## Results for crystals that contain silver: densities of states near the Fermi level

This table holds calculated densities of states near the Fermi level for 9 crystals that contain silver. The calculations were done in GPAW at the PBEsol+D3(BJ) level. Before these calculations, all structures were relaxed with PBEsol. The mean atomic mass column needs no calculation, since it follows from the formula alone.

| crystal | structure | DOS within 0.2 eV of the Fermi level (states/eV per atom) | mean atomic mass (u) |
|---|---|---|---|
| ZnAg2Ge | F-43m | 0.39 | 88 |
| Ag3Sb | Pmm2 | 0.27 | 111 |
| TlAgSe2 | R3m | 0.29 | 118 |
| In4AgAuSn4 | C2 | 0.43 | 124 |
| InAg7AuSn | Pm | 0.31 | 119 |
| Al5Cu4Ag | Cm | 0.22 | 50 |
| Cs2AgAuCl6 | Fm-3m | 0.23 | 78 |
| Mg2Ag2CO | R3m | 0.24 | 49 |
| InAg7AuBi | Pm | 0.29 | 128 |

If one sorts the crystals by density of states near the Fermi level, the mean atomic mass mostly increases along with it: a higher density of states near the Fermi level tends to come with a higher mean atomic mass. One exception is ZnAg2Ge. Its density of states near the Fermi level is higher than that of InAg7AuBi (0.39 states/eV per atom against 0.29 states/eV per atom), and still its mean atomic mass, at 88 u, is lower than that of InAg7AuBi, at 128 u. The mean density of states near the Fermi level is 0.34 states/eV per atom for the 3 crystals that contain indium and 0.27 states/eV per atom for all others.